## Calculated minimum direct gap and maximum zone-centre phonon frequency without LO shift of crystals that contain niobium

For 7 crystals that contain niobium, the minimum direct gap and maximum zone-centre phonon frequency without LO shift were calculated with PBE+D3(BJ) using GPAW. The results are given below.

| crystal | minimum direct gap (eV) | max. phonon at Γ, no LO shift (cm⁻¹) |
|---|---|---|
| NbBiI8 (C2/m) | 0.38 | 216.3 |
| NbBiBr8 (C2/m) | 0.40 | 277.3 |
| NbBr2Cl2 (Cm) | 0.90 | 366.9 |
| NbBiCl8 (C2/m) | 0.52 | 373.9 |
| ScNbP2I2 (Pm) | 0.77 | 408.1 |
| NbSeSBr2 (P-1) | 1.34 | 468.4 |
| NbBiC2 (R3m) | 0.97 | 703.9 |

Where the minimum direct gap is larger, the maximum zone-centre phonon frequency without LO shift is usually higher as well. NbBr2Cl2 and NbBiCl8 run against this tendency: NbBr2Cl2 has the larger minimum direct gap (0.90 eV against 0.52 eV), yet its maximum zone-centre phonon frequency without LO shift is lower (366.9 cm⁻¹ against 373.9 cm⁻¹).